# Table of band gap, energy above the bulk and mean nearest-neighbour distance for sheets that contain lithium

Calculated with PBE+D3(BJ) in GPAW 26.7.0: band gap, energy above the bulk and mean nearest-neighbour distance for 6 sheets that contain lithium.

```
crystal           form  band gap (eV)  energy above the bulk (J/m²)  mean nearest-neighbour distance (Å)
LiTa2S4   single layer          0.000                           0.6                                2.474
LiSbSe2       2 layers          0.000                           0.6                                2.674
Li2ReCl6  single layer          1.238                           0.2                                2.406
LiCuBr2       4 layers          1.940                           0.3                                2.491
LiBiCl4       2 layers          2.854                           0.2                                2.628
LiGaCl4       2 layers          3.198                           0.2                                2.389
```

Crystals that contain chlorine (3 of them) average 2.430 eV in band gap. The others average 0.647 eV. On the whole, band gap runs against energy above the bulk: the higher the energy above the bulk, the smaller the band gap, with exceptions. Compare LiCuBr2 and Li2ReCl6. LiCuBr2 has a higher energy above the bulk (0.3 J/m² vs 0.2 J/m²), but its band gap is larger: 1.940 eV vs 1.238 eV.